# Exercise: mean nearest-neighbour distance and surface energy for a set of films that contain platinum

For this exercise, the mean nearest-neighbour distance and surface energy of 11 films that contain platinum were calculated with EAM, using LAMMPS, and collected in the table below.

```
crystal	crystal structure	film	mean nearest-neighbour distance (Å)	surface energy (J/m²)
Ta8Pt(100)	I4/mmm	14.4 Å	2.8115	2.5
Zr2CuPt(110)	P4/mmm	9.4 Å	2.7995	1.8
Ag3Pt(111)	Cu3Au type	6.9 Å	2.7584	1.2
Pt2Mo(001)	Immm	16.5 Å	2.6988	2.3
PdPt(101)	P4/mmm	6.7 Å	2.6721	1.9
AgPt(11-20)	R-3m	8.3 Å	2.6553	1.8
NiCu2Pt(010)	Cm	4.0 Å	2.5003	2.4
FeNi2Pt(110)	Pmmm	4.2 Å	2.4870	2.2
Cu3Pt2(10-11)	R-3m	4.6 Å	2.4831	2.2
Ni6Pt(11-20)	R-3m	6.4 Å	2.4730	2.2
Fe3CoNiPt(11-20)	P3m1	4.0 Å	2.4525	2.2
```

In this table, the mean nearest-neighbour distance and the surface energy showed no clear relation to each other. Reading down the column, we found the largest mean nearest-neighbour distance for Ta8Pt(100) (2.8115 Å) and the smallest mean nearest-neighbour distance for Fe3CoNiPt(11-20) (2.4525 Å).